Calculated maximum shift of a host atom and defect formation energy for point defects in crystals that contain sulfur

Listed below are 11 point defects in crystals that contain sulfur with their maximum shift of a host atom and defect formation energy. All values were calculated with MACE-MPA-0 in MACE.

| crystal | crystal structure | defect | max. shift of a host atom (Å) | defect formation energy (eV) |
|---|---|---|---|---|
| Cr4AlCuS8 | F-43m | C interstitial, cell of 29 atoms | 0.94 | 3.3 |
| Mg2TeS | P3m1 | Te vacancy, cell of 35 atoms | 0.88 | 3.1 |
| Hg6Te3Se2S | P3m1 | Hg-on-Se antisite (site 2 of 2), cell of 36 atoms | 0.35 | 1.3 |
| Zn3TeSeS | P3m1 | Zn vacancy (next to 3 Se and 1 Te), +0.75% biaxial strain in the (0001) plane, cell of 23 atoms | 0.26 | 2.1 |
| Mg3ZnS4 | Cmmm | Mg vacancy (site 2 of 2), cell of 31 atoms | 0.26 | 4.6 |
| Au2S | Pn-3m | Au-on-S antisite, cell of 24 atoms | 0.25 | 3.4 |
| GaInS3 | R3c | Ga vacancy, cell of 39 atoms | 0.23 | 2.9 |
| Sn4Pb2Se3S3 | Pm | Sn vacancy (site 4 of 4), cell of 23 atoms | 0.20 | 0.6 |
| AlGaIn2S6 | R3 | Ga-on-In antisite (site 1 of 2), cell of 30 atoms | 0.13 | 0.2 |
| Ni3S4 | Fd-3m | Ni vacancy (4-fold site), cell of 27 atoms | 0.08 | 1.2 |
| ReMoTe2S2 | Imm2 | Te-on-S antisite (next to 2 Mo and 1 Re), cell of 24 atoms | 0.05 | 1.2 |

A tendency can be seen for the maximum shift of a host atom to be larger where the defect formation energy is higher. Against this tendency, the Au-on-S antisite in Au2S has a higher defect formation energy than the Hg-on-Se antisite in Hg6Te3Se2S (3.4 eV against 1.3 eV) and still a smaller maximum shift of a host atom (0.25 Å against 0.35 Å). Of all crystals listed, the Mg vacancy in Mg3ZnS4 has the highest defect formation energy, at 4.6 eV, and the Ga-on-In antisite in AlGaIn2S6 the lowest, at 0.2 eV. Neutral defects were assumed throughout, with energies referred to exchange of atoms with the pure elements.